Table of band gaps, crystals of space group P3m1 that contain tellurium

This table covers 6 crystals of space group P3m1 that contain tellurium. The columns give band gaps, calculated with PW91 in VASP. The crystal structures were relaxed beforehand with PBE, a different method. Unlike the other values, the mean atomic mass is fixed by the formula.

\begin{tabular}{lrr}
\hline
crystal & band gap (eV) & mean atomic mass (u) \\
\hline
MgCdTe2 & 1.3 & 97.98 \\
MnCdTe2 & 0.3 & 105.64 \\
NaBiTe2 & 1.0 & 121.79 \\
CuBiTe2 & 0.0 & 131.93 \\
HgCdTe2 & 0.0 & 142.05 \\
AuBiTe2 & 0.0 & 165.29 \\
\hline
\end{tabular}

Where the band gap is larger, the mean atomic mass is mostly lower. Compare NaBiTe2 and MnCdTe2. For NaBiTe2, the band gap is 1.0 eV, for MnCdTe2 it is 0.3 eV. So the band gap of NaBiTe2 is larger. But the mean atomic mass of NaBiTe2, 121.79 u, is higher than that of MnCdTe2, 105.64 u. The band gaps here come from PW91. Such band gaps are usually smaller than measured ones.